The table below lists 6 crystals of the CsCl type that contain cobalt with their net spin moment per atom, elastic constant C11 and elastic constant C44. All values were calculated with r2SCAN in VASP.

| crystal | net moment per atom (μB) | C11 (GPa) | C44 (GPa) |
|---|---|---|---|
| FeCo | 2.411 | 301.22 | 143.7 |
| MnCo | 2.031 | 316.68 | 136.2 |
| TaCo | 0.922 | 338.40 | 106.7 |
| HfCo | 0.489 | 274.64 | 81.8 |
| CoSi | 0.460 | 311.98 | 99.5 |
| TiCo | 0.446 | 273.93 | 89.6 |

On the whole, a larger net spin moment per atom goes with a higher elastic constant C44 in this table. Expect some exceptions. The tendency does not hold for HfCo and CoSi. The net spin moment per atom of HfCo is 0.489 μB and that of CoSi is 0.460 μB, but the elastic constant C44 of HfCo (81.8 GPa) is lower than that of CoSi (99.5 GPa).